# The volume per atom and density of crystals that contain copper, calculated

Calculated values of volume per atom and density follow for 11 crystals that contain copper. Method: WC. Program: GPAW. Unlike the other columns, mean atomic mass follows from the formula alone.

```json
[
  {"crystal": "Cu2CN2", "structure": "I4/mmm", "mean atomic mass (u)": 33, "volume per atom (Å³)": 12.0, "density (g/cm³)": 4.6},
  {"crystal": "SrCu2O2", "structure": "I4_1/amd", "mean atomic mass (u)": 49, "volume per atom (Å³)": 14.4, "density (g/cm³)": 5.7},
  {"crystal": "InCuO2", "structure": "R-3m", "mean atomic mass (u)": 53, "volume per atom (Å³)": 13.7, "density (g/cm³)": 6.4},
  {"crystal": "NiCu", "structure": "R-3m", "mean atomic mass (u)": 61, "volume per atom (Å³)": 10.9, "density (g/cm³)": 9.3},
  {"crystal": "AlCu2Ru", "structure": "Heusler", "mean atomic mass (u)": 64, "volume per atom (Å³)": 12.7, "density (g/cm³)": 8.4},
  {"crystal": "GaCuSe2", "structure": "I-42d", "mean atomic mass (u)": 73, "volume per atom (Å³)": 21.7, "density (g/cm³)": 5.6},
  {"crystal": "Cu3Pd", "structure": "Cu3Au type", "mean atomic mass (u)": 74, "volume per atom (Å³)": 12.3, "density (g/cm³)": 10.0},
  {"crystal": "TlCu2BSe4", "structure": "I-4", "mean atomic mass (u)": 82, "volume per atom (Å³)": 20.7, "density (g/cm³)": 6.6},
  {"crystal": "Cu5W", "structure": "P6_322", "mean atomic mass (u)": 84, "volume per atom (Å³)": 12.3, "density (g/cm³)": 11.3},
  {"crystal": "AlCu2Pt", "structure": "Heusler", "mean atomic mass (u)": 87, "volume per atom (Å³)": 13.1, "density (g/cm³)": 11.1},
  {"crystal": "Cu3Pt2", "structure": "P-3m1", "mean atomic mass (u)": 116, "volume per atom (Å³)": 15.0, "density (g/cm³)": 12.9}
]
```

Cu3Pt2 has the highest density in the table, at 12.9 g/cm³, and Cu2CN2 the lowest, at 4.6 g/cm³. As a rule, though with exceptions, a crystal with a higher density here also has a higher mean atomic mass. Not every pair follows the tendency. InCuO2 has a higher density than GaCuSe2 (6.4 g/cm³ and 5.6 g/cm³), but its mean atomic mass is lower (53 u and 73 u). More room per atom makes GaCuSe2 less dense than InCuO2: 21.7 Å³, compared with 13.7 Å³. That outweighs the greater mean atomic mass of GaCuSe2, since density is mean atomic mass divided by volume per atom.